The table below lists the effective electron mass and band gap of 6 crystals that contain carbon, which I calculated with mBJ in VASP. I did not relax the structures with the method used for these numbers. They were relaxed with HSE06+D3 first. Mean atomic mass is taken from the formula and is not an output of the runs.

| crystal | structure | electron mass (mₑ) | mean atomic mass (u) | band gap (eV) |
|---|---|---|---|---|
| TeH4CN2 | Pnma | 1.8 | 21 | 3.5 |
| CS2 | Cmce | 2.4 | 25 | 3.9 |
| H4SeCN2 | Pnma | 1.9 | 15 | 4.3 |
| H4CSN2 | Pnma | 1.8 | 10 | 4.7 |
| H4CN2O | Pnma | 5.6 | 8 | 7.3 |
| CO2 | Cmce | 2.3 | 15 | 9.7 |

Of all entries, CO2 comes out with the largest band gap (9.7 eV). The smallest band gap is that of TeH4CN2, at 3.5 eV. As a rule in this table, a larger band gap goes together with a lower mean atomic mass. One pair that does not fit is CO2 (band gap 9.7 eV, mean atomic mass 15 u) and H4CSN2 (band gap 4.7 eV, mean atomic mass 10 u). The band gap of CO2 is larger, and still its mean atomic mass is higher.